**Table of mean nearest-neighbour distance, formation energy, minimum optical phonon frequency and density of states near the Fermi level: crystals of space group P4/mmm**

Below are 19 crystals of space group P4/mmm. Their mean nearest-neighbour distance, formation energy, minimum optical phonon frequency and density of states near the Fermi level come from PBE calculations run in VASP.

```
crystal,mean nearest-neighbour distance (Å),formation energy (eV/atom),min. optical phonon at Γ (cm⁻¹),DOS within 0.2 eV of the Fermi level (states/eV per atom)
Co2Cu,2.38,0.76,-127.0,1.461
InBiN2,2.47,0.62,-87.7,0.203
CuRu,2.56,0.38,152.7,1.440
AgAuO,2.27,0.21,-29.7,0.238
ZnSnTe2,3.23,0.09,-63.9,0.590
CsHg4As3,2.95,0.01,16.5,0.365
Al2Cu,2.52,-0.03,132.4,0.310
MgPb,3.25,-0.06,135.3,0.449
Ga2Fe,2.55,-0.10,86.8,0.738
Fe3Pd2Pt,2.69,-0.12,69.3,0.667
Zn2FePd,2.63,-0.21,114.3,0.491
NiPdSi4,2.40,-0.26,97.7,0.333
IrW,2.78,-0.29,117.7,0.440
Al4CuPt,2.54,-0.34,72.3,0.360
GaInS2,2.74,-0.37,55.6,0.390
KPd2As2,2.74,-0.40,75.5,0.633
TiPtSi2,2.68,-0.57,49.2,0.595
TiAlRh2,2.65,-0.92,106.2,0.844
Al2PtIr,2.64,-0.94,54.7,0.239
```

The formation energies do not follow the minimum optical phonon frequencies in any clear way in these data. The minimum optical phonon frequency ranges from -127.0 cm⁻¹ for Co2Cu up to 152.7 cm⁻¹ for CuRu. Imaginary phonon frequencies are listed here with a minus sign. So a negative number in the table means the structure cannot be stable in this form.